## How films with (001) faces that contain oxygen compare in mean nearest-neighbour distance and surface energy

What follows are the calculated mean nearest-neighbour distance and surface energy of 16 films with (001) faces that contain oxygen. The method was MACE-MPA-0, and the program was MACE 0.3.16.

| crystal | crystal structure | film | mean nearest-neighbour distance (Å) | surface energy (J/m²) |
|---|---|---|---|---|
| SiO2(001) | P4_12_12 | 10.7 Å | 1.60 | 1.89 |
| LiAlO2(001) | P4_12_12 | 4.7 Å | 1.75 | 1.53 |
| ZrSiO4(001) | I4_1/a | 10.6 Å | 1.75 | 0.82 |
| Al4SiO8(001) | C2/m | 14.8 Å | 1.78 | 1.53 |
| GeSnO4(001) | P-42_1m | 6.1 Å | 1.84 | 0.90 |
| GeO2(001) | rutile | 7.2 Å | 1.85 | 1.96 |
| RuO2(001) | rutile | 4.7 Å | 1.87 | 1.74 |
| ScNbO4(001) | P2/c | 7.6 Å | 1.95 | 1.17 |
| ZrO2(001) | P2_1/c | 8.0 Å | 2.02 | 1.03 |
| SrRuO3(001) | Pnma | 8.4 Å | 2.07 | 1.14 |
| PbO2(001) | rutile | 5.1 Å | 2.07 | 1.24 |
| MgO(001) | rock salt | 10.6 Å | 2.12 | 0.71 |
| ZnO(001) | rock salt | 12.8 Å | 2.16 | 0.67 |
| Ba2SnO4(001) | I4/mmm | 6.7 Å | 2.31 | 0.52 |
| Ba2PbO4(001) | I4/mmm | 13.4 Å | 2.34 | 0.57 |
| CdO(001) | rock salt | 7.1 Å | 2.38 | 0.53 |

Of all the crystals here, CdO(001) has the largest mean nearest-neighbour distance, at 2.38 Å. SiO2(001) has the smallest, at 1.60 Å. The mean nearest-neighbour distance and the surface energy mostly pull in opposite directions. A larger mean nearest-neighbour distance usually comes with a lower surface energy. Compare PbO2(001) with ZrSiO4(001). The mean nearest-neighbour distance is 2.07 Å for PbO2(001) and 1.75 Å for ZrSiO4(001). The surface energy is 1.24 J/m² for PbO2(001) and 0.82 J/m² for ZrSiO4(001). So PbO2(001) has the larger mean nearest-neighbour distance but the higher surface energy. The mean nearest-neighbour distance of GeSnO4(001) is 1.84 Å, and that of GeO2(001) is 1.85 Å. These are nearly the same. The surface energy, 0.90 J/m² against 1.96 J/m², is clearly not.